Using UPET 0.3.1 and PET-MAD-S 1.6, the shear modulus, Poisson's ratio and elastic constant C12 were calculated for 7 crystals that contain lanthanum, as listed in the table below.

| crystal | shear modulus (GPa) | Poisson's ratio | C12 (GPa) |
|---|---|---|---|
| La3AlN (Pm-3m) | 43.9 | 0.224 | 34.2 |
| La2Au2GeSn (P3m1) | 30.7 | 0.301 | 59.5 |
| LaAlInN3 (P3m1) | 49.5 | 0.361 | 141.5 |
| La2MgInAg4 (P4/mmm) | 5.8 | 0.454 | 58.3 |
| LaScAlN3 (P3m1) | 82.5 | 0.287 | 122.6 |
| LaAg (CsCl type) | 8.3 | 0.423 | 49.4 |
| LaPd3Se4 (Pm-3n) | 28.9 | 0.364 | 73.6 |

La2MgInAg4 has the highest Poisson's ratio in the table, at 0.454, and La3AlN the lowest, at 0.224. The shear modulus mostly falls as the Poisson's ratio rises. LaAlInN3 does not fit this tendency. Its Poisson's ratio is higher than that of La3AlN (0.361 against 0.224), yet its shear modulus is higher (49.5 GPa against 43.9 GPa). Splitting the table helps here: 3 crystals contain aluminium, with a mean Poisson's ratio of 0.291, against 0.386 for the others.